We start with 9 crystals of two elements. Their effective hole mass and effective electron mass were calculated with PBEsol in PySCF 2.15.1, and the table shows the results. Before these calculations, the structures had been relaxed with another method, PBE. The column with the mean atomic mass follows from the formula alone, not from the calculations.

| crystal | structure | hole mass (mₑ) | mean atomic mass (u) | electron mass (mₑ) |
|---|---|---|---|---|
| BN | wurtzite | 0.69 | 12.4 | 0.4 |
| SiC | P6_3mc | 0.63 | 20.0 | 0.3 |
| SiC | wurtzite | 0.73 | 20.0 | 0.3 |
| Ge3C5 | P-43m | 0.53 | 34.7 | 0.3 |
| AlP | zinc blende | 0.34 | 29.0 | 0.3 |
| AlN | wurtzite | 0.63 | 20.5 | 0.3 |
| Si5Sn3 | C2/c | 0.16 | 62.1 | 0.2 |
| GaN | wurtzite | 0.39 | 41.9 | 0.1 |
| SiGe | wurtzite | 0.15 | 50.4 | 0.1 |

Of all the crystals in the table, SiC (wurtzite) has the largest effective hole mass, at 0.73 mₑ, and SiGe the smallest effective hole mass, at 0.15 mₑ. If you sort the table by effective hole mass, you will find that a larger effective hole mass generally means a lower mean atomic mass. One exception is worth pointing out: SiC (wurtzite) has a larger effective hole mass than BN (0.73 mₑ against 0.69 mₑ), but its mean atomic mass is higher, 20.0 u compared with 12.4 u. For BN 0.69 mₑ, AlN 0.63 mₑ, GaN 0.39 mₑ, where one element is replaced by the next one down the same group, the effective hole mass goes down at each step.